This table lists the minimum optical phonon frequency, maximum zone-centre phonon frequency without LO shift and density of 9 crystals that contain gallium. All values were calculated with PBE in VASP.

| crystal | structure | min. optical phonon at Γ (cm⁻¹) | max. phonon at Γ, no LO shift (cm⁻¹) | density (g/cm³) |
|---|---|---|---|---|
| YAlGaN3 | Cm | 133 | 695.52 | 4.8 |
| Be2GaN2Cl | P-6m2 | −214 | 781.57 | 4.1 |
| GaW4S8 | F-43m | 74 | 442.95 | 7.5 |
| GaIn2As2N | I-4m2 | 52 | 390.62 | 5.7 |
| LuAl2GaO6 | R3 | 143 | 673.80 | 6.4 |
| GaSbN2 | R3m | 59 | 633.47 | 5.3 |
| Ti2AlGa | P4/mmm | 152 | 296.50 | 5.0 |
| Ga2Au | P4/mmm | 58 | 222.68 | 9.6 |
| SrGa2Pd2 | I4/mmm | 62 | 194.01 | 7.0 |

Ga2Au has the highest density in the table, at 9.6 g/cm³. Be2GaN2Cl has the lowest density, at 4.1 g/cm³. Compare the maximum zone-centre phonon frequency without LO shift with the density. On the whole, a higher maximum zone-centre phonon frequency without LO shift comes with a lower density. Compare LuAl2GaO6 with Ti2AlGa. The maximum zone-centre phonon frequency without LO shift is 673.80 cm⁻¹ for LuAl2GaO6 and 296.50 cm⁻¹ for Ti2AlGa. By the tendency, you would expect the opposite of what we find: the density of LuAl2GaO6 is higher, 6.4 g/cm³ against 5.0 g/cm³. The 4 crystals that contain nitrogen have a mean density of 5.0 g/cm³. For the others the mean is 7.1 g/cm³.

Look at the table of phonon frequencies. A negative value there stands for an imaginary frequency. An imaginary frequency means the structure is not stable in this form.